## Crystals of space group P-3m1 that contain tellurium: lattice parameter a, formation energy and density of states near the Fermi level

Below are the lattice parameter a, formation energy and density of states near the Fermi level of 7 crystals of space group P-3m1 that contain tellurium. None of these values is measured: each was calculated with r2SCAN+rVV10, using VASP.

```
crystal     a (Å)  formation energy (eV/atom)  DOS within 0.2 eV of the Fermi level (states/eV per atom)
In2Ge2Te5  4.1940                     −0.2304                                                       0.22
Ga2Fe2Te5  4.0757                     −0.1194                                                       0.68
AlAuTe2    4.0122                     −0.1085                                                       0.32
GaAuTe2    4.0304                     −0.0529                                                       0.42
Ga2Ge2Te5  4.0929                     −0.1315                                                       0.32
Ga2Pb2Te5  4.2120                     −0.2744                                                       0.20
TiTaTe4    3.7425                     −0.6066                                                       0.55
```

If the crystals are compared in pairs, the one with the larger lattice parameter a usually has the lower density of states near the Fermi level. Ga2Fe2Te5 and AlAuTe2 go against this tendency. The lattice parameter a is larger for Ga2Fe2Te5 (4.0757 Å) than for AlAuTe2 (4.0122 Å), whereas the density of states near the Fermi level of Ga2Fe2Te5, 0.68 states/eV per atom, is higher than that of AlAuTe2, 0.32 states/eV per atom. The largest lattice parameter a here is that of Ga2Pb2Te5, 4.2120 Å, and the smallest is found for TiTaTe4, 3.7425 Å.